Exercise: work function and surface energy for films with (100) faces that contain oxygen

The table lists the work function and surface energy of 13 films with (100) faces that contain oxygen. All values were calculated with LDA in Quantum ESPRESSO 7.5.

| crystal | crystal structure | film | work function (eV) | surface energy (J/m²) |
|---|---|---|---|---|
| Ca2CuCl2O2(100) | I4/mmm | 3.8 Å | 5.6 | 0.8 |
| VO2(100) | rutile | 4.5 Å | 5.6 | 1.2 |
| TiWO4(100) | I-4m2 | 7.7 Å | 4.2 | 1.3 |
| MnO2(100) | Pnma | 18.1 Å | 6.8 | 1.4 |
| SrLaCuO4(100) | I4mm | 5.7 Å | 4.7 | 1.4 |
| TaRuO4(100) | Cmmm | 9.6 Å | 4.8 | 1.7 |
| NbWO4(100) | Cmmm | 6.9 Å | 5.4 | 1.7 |
| CoHgPd2O4(100) | C2/m | 11.8 Å | 4.5 | 2.0 |
| WO2(100) | rutile | 7.4 Å | 6.3 | 2.2 |
| MgZn2O3(100) | C2/m | 4.5 Å | 4.6 | 2.2 |
| NbAlO4(100) | Cmmm | 9.5 Å | 6.9 | 2.6 |
| Li3AlMo2O6(100) | C2/m | 4.5 Å | 4.2 | 2.7 |
| Mg2ZnO3(100) | P2_1/m | 10.2 Å | 5.5 | 3.0 |

Compare the work function with the surface energy. No clear pattern appears. A similar work function does not mean a similar surface energy. VO2(100) and Mg2ZnO3(100) show this. Their work function values are 5.6 eV and 5.5 eV. Their surface energy values are 1.2 J/m² and 3.0 J/m².